### Computed mean nearest-neighbour distance and density of crystals that contain antimony

For 13 crystals that contain antimony, the mean nearest-neighbour distance and density were computed with the unnamed code using PBE. The values are collected in the table below. Strictly speaking, the mean atomic mass is not an outcome of the calculations but a consequence of the composition given by the formula.

| crystal | structure | mean atomic mass (u) | mean nearest-neighbour distance (Å) | density (g/cm³) |
|---|---|---|---|---|
| Ga3Sb2N | Imm2 | 78 | 2.2335 | 5.7 |
| Na2Sb2S3O3 | R3 | 43 | 2.2655 | 3.7 |
| Al3GaSbAs2P | Cm | 57 | 2.4711 | 3.9 |
| Ti5CoSb2 | I4/mcm | 68 | 2.6028 | 6.5 |
| Al2InSb3 | Imm2 | 89 | 2.7181 | 4.6 |
| In2SbAs | I2_12_12_1 | 107 | 2.7351 | 5.4 |
| In2Au4Pd3Sb3 | P3m1 | 142 | 2.7431 | 9.9 |
| CaMn2Sb2 | P-3m1 | 79 | 2.7615 | 5.1 |
| Ga2BiSb | P4mm | 118 | 2.8801 | 7.3 |
| In2AuSb3 | P-3m1 | 132 | 2.9307 | 7.9 |
| In3TlBi3Sb | Amm2 | 162 | 3.1633 | 8.7 |
| La2BiSb | P4/mmm | 152 | 3.3009 | 7.0 |
| GaIn6Sb | P-6m2 | 110 | 3.3096 | 6.8 |

The mean nearest-neighbour distance ranges from 2.2335 Å for Ga3Sb2N to 3.3096 Å for GaIn6Sb. The table shows a general tendency for the mean nearest-neighbour distance to rise with the mean atomic mass, even if individual crystals depart from it. The tendency is not without exceptions. Thus In2Au4Pd3Sb3 has a higher mean atomic mass than GaIn6Sb (142 u against 110 u), yet its mean nearest-neighbour distance is smaller: 2.7431 Å compared with 3.3096 Å. Despite an almost equal mean atomic mass, 78 u for Ga3Sb2N and 79 u for CaMn2Sb2, the two crystals show a distinctly different mean nearest-neighbour distance: 2.2335 Å and 2.7615 Å, respectively.